### Results for crystals that contain carbon: formation energy and mean nearest-neighbour distance

For 6 crystals that contain carbon, we calculated formation energy and mean nearest-neighbour distance with PET-OMat-S as implemented in UPET, and the results are collected below.

| crystal | formation energy (eV/atom) | mean nearest-neighbour distance (Å) |
|---|---|---|
| SiPbC2 (P6_3mc) | 0.85 | 1.985 |
| MoSiC2 (R3m) | 0.25 | 1.931 |
| GaBC (P-6m2) | 0.24 | 1.977 |
| Ti2TaCrC2 (P6_3/mmc) | -0.48 | 2.242 |
| ZrNbC2 (P4/mmm) | -0.73 | 2.293 |
| Ti5CN4 (I4/m) | -1.62 | 2.113 |

As a rule, crystals with a higher formation energy here have a smaller mean nearest-neighbour distance, though not every pair follows it. The tendency does not hold for SiPbC2 compared with MoSiC2. Although the formation energy of SiPbC2 is higher, at 0.85 eV/atom against 0.25 eV/atom, its mean nearest-neighbour distance of 1.985 Å is larger than the 1.931 Å of MoSiC2. For the mean nearest-neighbour distance, the extremes are ZrNbC2 (2.293 Å) and MoSiC2 (1.931 Å).